Here are 17 crystals that contain magnesium with their minimum optical phonon frequency and transverse speed of sound, calculated with MACE-MPA-0 using MACE 0.3.16.

| crystal | structure | min. optical phonon at Γ (cm⁻¹) | transverse speed of sound (km/s) |
|---|---|---|---|
| BaMgSO | Cmcm | −35.33 | 2.702 |
| Mg2In2HgBi | Pm | 10.52 | 0.875 |
| Ca2MgS3 | Immm | 17.93 | 3.942 |
| Mg3Cd3SeS5 | P3m1 | 27.08 | 2.137 |
| Mg3Zn2HgO6 | Cm | 35.59 | 2.516 |
| MgSnP | P4/nmm | 38.61 | 2.361 |
| Mg2Zn2CdS5 | Imm2 | 47.10 | 2.590 |
| MgSnAsP | R3m | 74.27 | 1.895 |
| Mg2ZnCdO4 | R-3m | 85.31 | 3.478 |
| MgZnW2O8 | P2 | 98.65 | 2.932 |
| CaMgH4 | P2_1/m | 101.90 | 3.622 |
| Mg2ZnCuO4 | P4mm | 106.93 | 3.537 |
| Mg4ZrSiO8 | C2/m | 108.14 | 4.496 |
| MgScGaO4 | R3m | 113.54 | 3.911 |
| MgSnN2 | P3m1 | 115.31 | 3.302 |
| Mg2SiGeO6 | Cc | 129.94 | 4.281 |
| Mg4ZnO5 | C2/m | 136.02 | 4.913 |

Crystals with a higher minimum optical phonon frequency mostly have a higher transverse speed of sound as well, though not in every case. MgZnW2O8 doesn't follow this. Its minimum optical phonon frequency is higher than that of Ca2MgS3 (98.65 cm⁻¹ against 17.93 cm⁻¹), yet its transverse speed of sound, 2.932 km/s, is lower than the 3.942 km/s of Ca2MgS3. Looking at minimum optical phonon frequency, Mg4ZnO5 comes out highest at 136.02 cm⁻¹ and BaMgSO lowest at −35.33 cm⁻¹. A mean minimum optical phonon frequency of 14.20 cm⁻¹ holds for the 4 crystals that contain sulfur, compared with 88.83 cm⁻¹ for the others.

About the phonon table: frequencies shown with a minus sign are imaginary, so the structure they belong to is not stable as given.